### Crystals of two elements: Fermi velocity, density, volume per atom and density of states near the Fermi level

For 7 crystals of two elements, we calculated the Fermi velocity, density, volume per atom and density of states near the Fermi level with RPBE+SOC, using VASP 6.6.1. The results are collected in the table below.

| crystal | structure | mean Fermi velocity (×10⁵ m/s) | density (g/cm³) | volume per atom (Å³) | DOS within 0.2 eV of the Fermi level (states/eV per atom) |
|---|---|---|---|---|---|
| WN | WC type | 6.24 | 15.6 | 10.5 | 0.566 |
| Al3Cu | P4/mmm | 10.99 | 3.9 | 15.4 | 0.301 |
| TiAl3 | P4/mmm | 4.02 | 3.2 | 16.8 | 0.781 |
| Al3Rh | P4/mmm | 7.12 | 4.9 | 15.6 | 0.418 |
| Al3Ag | P4/mmm | 10.79 | 4.6 | 17.1 | 0.327 |
| NbC | rock salt | 7.89 | 7.6 | 11.4 | 0.374 |
| ZrC | rock salt | 5.37 | 6.5 | 13.3 | 0.151 |

Al3Ag has the largest volume per atom in the table, 17.1 Å³, and WN the smallest, 10.5 Å³. In most cases, the crystal with the higher density has the smaller volume per atom. Against the tendency, the volume per atom of Al3Rh is larger than that of Al3Cu (15.6 Å³ against 15.4 Å³), even though Al3Rh has the higher density (4.9 g/cm³ against 3.9 g/cm³). Although the atoms of Al3Rh take up more room than those of Al3Cu, their mean mass is 46 u compared with 36 u. Since density is mean atomic mass over volume per atom, this higher mass is what makes Al3Rh the denser crystal. Splitting the table helps here: 4 crystals contain aluminium, with a mean volume per atom of 16.2 Å³, while the other crystals average 11.7 Å³.